The table lists the formation energy, minimum direct gap and density of 16 crystals of space group Pmm2. All values were calculated with PBE in VASP.

```
crystal      formation energy (eV/atom)  minimum direct gap (eV)  density (g/cm³)
Al6AsP5                           -0.60                     1.44              2.5
Na2TiMoO6                         -2.29                     1.59              3.9
YScO3                             -3.28                     1.71              4.2
Cs2Pb2I3Cl3                       -1.32                     1.91              4.3
Cs2Pb2I3F3                        -1.75                     2.62              4.4
YSc3Al2N6                         -1.49                     0.53              4.5
Al2In2Sb3P                        -0.17                     0.16              4.6
MgZn3O4                           -1.74                     1.17              4.8
LaScO3                            -3.25                     1.79              5.1
Na2TaNbO6                         -2.59                     2.16              5.4
HfTiPb2Se6                        -0.78                     0.59              6.1
LiHf2AlO6                         -2.90                     2.74              6.3
BaZr2PbO6                         -2.89                     3.54              6.8
ZrHf3Se8                          -1.04                     0.28              7.3
HfSn3O8                           -1.99                     1.47              7.8
TaAlPb2O6                         -2.21                     1.59              9.5
```

The density ranges from 2.5 g/cm³ for Al6AsP5 to 9.5 g/cm³ for TaAlPb2O6. Within this table, the density and the formation energy show no evident correlation. The 4 crystals that contain hafnium have a mean density of 6.9 g/cm³. The remaining crystals average 5.0 g/cm³.